Calculated band gaps of crystals that contain chlorine

The table lists the band gaps of 11 crystals that contain chlorine, calculated with HSEsol in the unnamed plane-wave code. Relaxation of the crystal structures had been done with PBEsol before the present calculations. The mean atomic mass is not a result of the calculations but follows directly from the formula.

| crystal | structure | mean atomic mass (u) | band gap (eV) |
|---|---|---|---|
| Ba4I2BrClF4 | I4mm | 82.87 | 5.3 |
| Ba2IClF2 | P4mm | 79.17 | 5.4 |
| Ag5BiS4Cl2 | Amm2 | 78.96 | 0.6 |
| Cs2SnCl6 | Fm-3m | 66.36 | 3.9 |
| Cu2BrCl | P-4m2 | 60.61 | 2.2 |
| Cu4BrCl3 | P-43m | 55.05 | 2.3 |
| Na2Ag3Cl5 | C2/m | 54.68 | 3.1 |
| Li2AuCl3 | P-3m1 | 52.87 | 2.8 |
| CuCl | zinc blende | 49.50 | 2.3 |
| K2BrClO6 | R3m | 28.95 | 5.8 |
| NaLi2Sc3N3Cl3 | Cm | 26.68 | 4.7 |

Between band gap and mean atomic mass, the values in the table reveal no clear connection. Of the crystals in the table, K2BrClO6 has the largest band gap, 5.8 eV, and Ag5BiS4Cl2 the smallest band gap, 0.6 eV.